Crystals that contain tungsten: density of states near the Fermi level, volume per atom and density

Here we look at 12 crystals that contain tungsten. The table shows their density of states near the Fermi level, volume per atom and density. We calculated these values with r2SCAN, using the unnamed plane-wave code. One column is different from the others. The mean atomic mass comes from the formula, not from the calculations.

```
crystal,structure,DOS within 0.2 eV of the Fermi level (states/eV per atom),volume per atom (Å³),density (g/cm³),mean atomic mass (u)
Cr5W2,C2/m,0.618,12.809,11.62,89.67
Co3Ru3WMo,Pm,0.601,12.680,12.44,94.97
MgPt2W,P4/mmm,0.483,15.437,16.09,149.58
TaWO4,Cmmm,0.450,11.368,10.44,71.46
Pt2W,Cmcm,0.407,15.209,20.89,191.33
HfVWC3,P3m1,0.396,10.547,11.79,74.88
W3P2C,R32,0.396,13.144,13.17,104.25
TiW3N4,P-6m2,0.364,9.977,13.64,81.93
TiWO4,I-4m2,0.306,10.925,7.49,49.28
ZrWC2,R-3m,0.272,11.488,10.81,74.77
TaWSi2Ge2,P4mm,0.220,14.731,10.64,94.37
Sr2WMoO6,Fm-3m,0.185,12.827,7.13,55.10
```

The volume per atom is largest for MgPt2W. Its value is 15.437 Å³. The volume per atom is smallest for TiW3N4. Its value is 9.977 Å³. Now compare the volume per atom with the mean atomic mass. Crystals with a larger volume per atom mostly have a higher mean atomic mass as well. This is a tendency, not a strict rule. Not every crystal follows this trend. Compare Sr2WMoO6 with TiW3N4. Sr2WMoO6 has the larger volume per atom of the two, 12.827 Å³ against 9.977 Å³. Yet its mean atomic mass is lower, 55.10 u against 81.93 u. TaWO4 and HfVWC3 give a further exception. Look first at the volume per atom. TaWO4 has 11.368 Å³, and HfVWC3 has 10.547 Å³. Now look at the mean atomic mass. TaWO4 has 71.46 u, and HfVWC3 has 74.88 u. So the mean atomic mass of TaWO4 is lower, even though its volume per atom is larger.